Table of basal-plane Drude plasma energy, lattice parameter a and formation energy for crystals of space group P4mm

Here you find 15 crystals of space group P4mm with their basal-plane Drude plasma energy, lattice parameter a and formation energy, each calculated with PBE in VASP.

```json
[
  {"crystal": "NiAgIr2", "basal-plane Drude plasma energy (eV)": 4.96, "a (Å)": 2.75, "formation energy (eV/atom)": 0.16},
  {"crystal": "NiCu2Ag", "basal-plane Drude plasma energy (eV)": 5.64, "a (Å)": 2.73, "formation energy (eV/atom)": 0.11},
  {"crystal": "CrFe2Ni", "basal-plane Drude plasma energy (eV)": 5.48, "a (Å)": 2.44, "formation energy (eV/atom)": 0.06},
  {"crystal": "Ni2PdPt", "basal-plane Drude plasma energy (eV)": 6.21, "a (Å)": 2.71, "formation energy (eV/atom)": -0.02},
  {"crystal": "CoNiPdPt", "basal-plane Drude plasma energy (eV)": 6.48, "a (Å)": 2.69, "formation energy (eV/atom)": -0.03},
  {"crystal": "FeNi2Pt", "basal-plane Drude plasma energy (eV)": 6.51, "a (Å)": 2.65, "formation energy (eV/atom)": -0.07},
  {"crystal": "Fe2PdPt", "basal-plane Drude plasma energy (eV)": 6.40, "a (Å)": 2.72, "formation energy (eV/atom)": -0.09},
  {"crystal": "CoNiSiGe", "basal-plane Drude plasma energy (eV)": 4.93, "a (Å)": 2.81, "formation energy (eV/atom)": -0.22},
  {"crystal": "NbWSi2Ge2", "basal-plane Drude plasma energy (eV)": 4.23, "a (Å)": 3.31, "formation energy (eV/atom)": -0.23},
  {"crystal": "AlCoCuPt", "basal-plane Drude plasma energy (eV)": 4.60, "a (Å)": 2.90, "formation energy (eV/atom)": -0.25},
  {"crystal": "TiAlCoAg", "basal-plane Drude plasma energy (eV)": 4.46, "a (Å)": 2.87, "formation energy (eV/atom)": -0.28},
  {"crystal": "TiPtRuW", "basal-plane Drude plasma energy (eV)": 4.59, "a (Å)": 3.23, "formation energy (eV/atom)": -0.30},
  {"crystal": "AlCoNiPt", "basal-plane Drude plasma energy (eV)": 4.43, "a (Å)": 2.80, "formation energy (eV/atom)": -0.33},
  {"crystal": "Al2CoNi2Pt", "basal-plane Drude plasma energy (eV)": 4.54, "a (Å)": 2.87, "formation energy (eV/atom)": -0.44},
  {"crystal": "Al2Ni2CuPt", "basal-plane Drude plasma energy (eV)": 5.50, "a (Å)": 2.95, "formation energy (eV/atom)": -0.45}
]
```

The basal-plane Drude plasma energy is highest for FeNi2Pt, at 6.51 eV, and lowest for NbWSi2Ge2, at 4.23 eV. You can see a tendency for the lattice parameter a to be smaller where the basal-plane Drude plasma energy is higher. Al2Ni2CuPt and AlCoNiPt go against the tendency. The basal-plane Drude plasma energy of Al2Ni2CuPt is higher (5.50 eV, compared with 4.43 eV), and still its lattice parameter a is larger: 2.95 Å compared with 2.80 Å. Compare CrFe2Ni with Al2Ni2CuPt. Their basal-plane Drude plasma energies almost match, at 5.48 eV and 5.50 eV, while their lattice parameters a differ clearly, at 2.44 Å and 2.95 Å.